### Calculated mean nearest-neighbour distance, electron–phonon coupling constant, electron mean free path at 300 K and phonon-limited resistivity at 300 K of crystals of two elements

For 11 crystals of two elements, we worked out the mean nearest-neighbour distance, electron–phonon coupling constant, electron mean free path at 300 K and phonon-limited resistivity at 300 K. The method was r2SCAN, and the program was the unnamed code. The table shows the values.

```json
[
  {"crystal": "MoB2 (I4_1/amd)", "mean nearest-neighbour distance (Å)": 1.98, "electron–phonon coupling λ": 1.5, "electron mean free path at 300 K (nm)": 2.1, "resistivity from phonons at 300 K (μΩ cm)": 32.7},
  {"crystal": "PtIr3 (P-6m2)", "mean nearest-neighbour distance (Å)": 2.70, "electron–phonon coupling λ": 0.8, "electron mean free path at 300 K (nm)": 2.9, "resistivity from phonons at 300 K (μΩ cm)": 18.4},
  {"crystal": "RhRu (P4/nmm)", "mean nearest-neighbour distance (Å)": 2.66, "electron–phonon coupling λ": 0.6, "electron mean free path at 300 K (nm)": 5.5, "resistivity from phonons at 300 K (μΩ cm)": 8.9},
  {"crystal": "V5Ru (Cmmm)", "mean nearest-neighbour distance (Å)": 2.56, "electron–phonon coupling λ": 0.6, "electron mean free path at 300 K (nm)": 4.8, "resistivity from phonons at 300 K (μΩ cm)": 15.6},
  {"crystal": "V7Pt (Im-3m)", "mean nearest-neighbour distance (Å)": 2.59, "electron–phonon coupling λ": 0.5, "electron mean free path at 300 K (nm)": 6.1, "resistivity from phonons at 300 K (μΩ cm)": 22.4},
  {"crystal": "Al7Cu (Fm-3m)", "mean nearest-neighbour distance (Å)": 2.78, "electron–phonon coupling λ": 0.4, "electron mean free path at 300 K (nm)": 14.8, "resistivity from phonons at 300 K (μΩ cm)": 6.2},
  {"crystal": "AlRu5 (P-6m2)", "mean nearest-neighbour distance (Å)": 2.62, "electron–phonon coupling λ": 0.4, "electron mean free path at 300 K (nm)": 6.6, "resistivity from phonons at 300 K (μΩ cm)": 13.2},
  {"crystal": "Cu2Au (cubic Laves)", "mean nearest-neighbour distance (Å)": 2.57, "electron–phonon coupling λ": 0.3, "electron mean free path at 300 K (nm)": 13.8, "resistivity from phonons at 300 K (μΩ cm)": 7.4},
  {"crystal": "Nb3Ru (Fm-3m)", "mean nearest-neighbour distance (Å)": 2.79, "electron–phonon coupling λ": 0.3, "electron mean free path at 300 K (nm)": 11.4, "resistivity from phonons at 300 K (μΩ cm)": 9.6},
  {"crystal": "Ir3Si2 (P-3m1)", "mean nearest-neighbour distance (Å)": 2.41, "electron–phonon coupling λ": 0.2, "electron mean free path at 300 K (nm)": 34.8, "resistivity from phonons at 300 K (μΩ cm)": 3.9},
  {"crystal": "LiPd (WC type)", "mean nearest-neighbour distance (Å)": 2.61, "electron–phonon coupling λ": 0.1, "electron mean free path at 300 K (nm)": 41.0, "resistivity from phonons at 300 K (μΩ cm)": 3.1}
]
```

The mean nearest-neighbour distance is largest for Nb3Ru, at 2.79 Å. It is smallest for MoB2, at 1.98 Å. We see no clear link between the phonon-limited resistivity at 300 K and the mean nearest-neighbour distance here.